Table of band gaps for crystals of four elements

Calculated values, PBEsol in CP2K: band gaps for 8 crystals of four elements, one row per crystal. I took the mean atomic mass from the formula, not from the calculations.

| crystal | structure | mean atomic mass (u) | band gap (eV) |
|---|---|---|---|
| SrZrCO | P3m1 | 51.7 | 1.49 |
| Cs4GeSnCl12 | R-3m | 63.8 | 2.06 |
| NbGaCd2O6 | P4/mmm | 48.3 | 0.00 |
| GeSnTeSe | R3m | 99.5 | 0.19 |
| Cs2RbBiCl6 | Fm-3m | 77.3 | 3.88 |
| TaNb2VS10 | Cm | 52.7 | 0.00 |
| TaCo3Ru3Mo | P4mm | 94.6 | 0.00 |
| Ti2Co3PtIr2 | C2/m | 106.5 | 0.00 |

The mean atomic mass does not follow the band gap in any obvious way here.